# Maximum atomic spin moment and maximum gap near the Fermi level of point defects in crystals that contain silicon

We start from a table of 17 point defects in crystals that contain silicon. The columns give the maximum atomic spin moment and maximum gap near the Fermi level, which were obtained from WC calculations run in SIESTA 5.4.2. The atomic positions and cell shapes were taken from a relaxation with PBEsol.

| crystal | crystal structure | defect | max. spin moment of an atom (μB) | max. gap near the Fermi level (eV) |
|---|---|---|---|---|
| Si2GeN4 | Pm | N vacancy (site 1 of 8), cell of 27 atoms | 0.33 | 1.1 |
| MgZnSi2O6 | R3 | Li-doped, cell of 40 atoms | 0.06 | 4.8 |
| Si2N2O | Cmc2_1 | Sb-doped, cell of 30 atoms | 0.31 | 2.2 |
| Hf3Si3N8 | R3 | Si vacancy, cell of 27 atoms | 0.49 | 1.4 |
| SiO2 | P4_2/mnm | P-doped, cell of 24 atoms | 0.71 | 1.1 |
| Si4SnC5 | I-4 | Si vacancy, cell of 29 atoms | 0.46 | 0.5 |
| Si3GeO8 | Immm | Bi-doped, cell of 48 atoms | 0.22 | 1.9 |
| Si2GeO6 | C2 | Ge vacancy, cell of 35 atoms | 0.85 | 3.5 |
| SiSn3O8 | Immm | Sn vacancy (site 2 of 2), cell of 35 atoms | 0.67 | 0.6 |
| HfSi3O8 | C2/m | 12.5% N | 0.63 | 2.3 |
| Si3N4 | P6_3/m | C-doped, cell of 28 atoms | 0.67 | 2.4 |
| Zr2SiGeO8 | I-4 | Zr vacancy (site 2 of 2), cell of 23 atoms | 0.73 | 3.1 |
| Si3Ge3N8 | C2 | Ge vacancy (site 2 of 2), cell of 27 atoms | 0.58 | 2.3 |
| SnSiO4 | P-42_1m | Nb-doped, cell of 24 atoms | 0.76 | 1.7 |
| CaSiSnO5 | C2/c | Ga-doped, cell of 32 atoms | 0.22 | 3.1 |
| ZrHfSi2O8 | I-4m2 | Si vacancy (site 1 of 2), cell of 35 atoms | 0.81 | 3.6 |
| Ni2SiO4 | spinel | Ge-doped, cell of 28 atoms | 1.56 | 0.7 |

The maximum gap near the Fermi level ranges from 0.5 eV for the Si vacancy in Si4SnC5 up to 4.8 eV for Li-doped MgZnSi2O6. Comparing maximum atomic spin moment with maximum gap near the Fermi level, we find no clear relation between the two in this table.